A look at volume per atom, elastic constant C44 and maximum zone-centre phonon frequency without LO shift in crystals that contain niobium

For 14 crystals that contain niobium, we calculated the volume per atom, elastic constant C44 and maximum zone-centre phonon frequency without LO shift. The calculations used MACE-MPA-0 and were carried out in MACE 0.3.16.

```
crystal,volume per atom (Å³),C44 (GPa),"max. phonon at Γ, no LO shift (cm⁻¹)"
Ti2NbCN2 (P-3m1),10.14,204.82,632
TiTaNb2C4 (P4/mmm),11.05,171.69,568
TaNbC2 (P4/mmm),11.31,165.30,538
Nb3CN2 (R32),11.19,74.91,506
K2NbBiO6 (Fm-3m),14.40,69.27,746
TaNbSiC (P4/mmm),13.88,67.23,439
NbSi3C4 (P-4m2),11.39,56.59,733
TaNbGa2O8 (I-4m2),11.39,53.96,895
Ba2NbBiO6 (P4/mmm),16.38,30.87,672
Nb2GeO6 (R3),14.09,27.48,902
Ta3Nb3C2N4 (P-3m1),11.15,26.49,557
NbAlTe2 (P-3m1),24.25,24.13,205
NbIn7 (Im-3m),24.37,21.14,133
SrNbSeO2 (P4/mmm),17.71,14.84,367
```

The elastic constant C44 is highest for Ti2NbCN2 (204.82 GPa) and lowest for SrNbSeO2 (14.84 GPa). As a rule, the volume per atom is smaller where the elastic constant C44 is higher. K2NbBiO6 and Ta3Nb3C2N4 break the pattern. The elastic constant C44 of K2NbBiO6, 69.27 GPa, is higher than the 26.49 GPa of Ta3Nb3C2N4. Even so, its volume per atom is larger: 14.40 Å³ against 11.15 Å³. On average, the elastic constant C44 is 109.58 GPa for the 7 crystals that contain carbon. For the rest, it is 34.53 GPa.